Calculated maximum zone-centre phonon frequency without LO shift and transverse speed of sound of crystals that contain nitrogen

The table lists the calculated maximum zone-centre phonon frequency without LO shift and transverse speed of sound of 14 crystals that contain nitrogen. All values were obtained with PET-MAD-S 1.6+D3(BJ) in UPET 0.3.1.

| crystal | structure | max. phonon at Γ, no LO shift (cm⁻¹) | transverse speed of sound (km/s) |
|---|---|---|---|
| TiSi4GeN8 | F-43m | 980.2 | 6.2 |
| YSc2N3 | P-3m1 | 644.9 | 5.5 |
| YSc5N6 | C2/m | 671.5 | 5.8 |
| MgGeN2 | R-3m | 744.6 | 5.4 |
| Hf3Si3N8 | P-6 | 992.2 | 2.7 |
| B2PN | Pmc2_1 | 952.3 | 8.0 |
| Al2PN | P3m1 | 771.9 | 4.8 |
| Al3GaB2N6 | P1 | 921.2 | 6.3 |
| Sc5InN6 | C2/m | 664.3 | 5.4 |
| GaIn4N5 | R3m | 674.5 | 2.9 |
| YGa2N3 | P-3m1 | 672.6 | 3.9 |
| ZnGeN2 | R-3m | 683.4 | 3.9 |
| ZnGeN2 | R3m | 809.4 | 3.8 |
| Y6ScAlN8 | C2/m | 614.9 | 4.4 |

The maximum zone-centre phonon frequency without LO shift is highest for Hf3Si3N8 (992.2 cm⁻¹) and lowest for Y6ScAlN8 (614.9 cm⁻¹). No clear relation between the transverse speed of sound and the maximum zone-centre phonon frequency without LO shift is apparent in this table. The 4 crystals that contain scandium have a mean maximum zone-centre phonon frequency without LO shift of 648.9 cm⁻¹, whereas the mean for the remaining crystals is 820.2 cm⁻¹.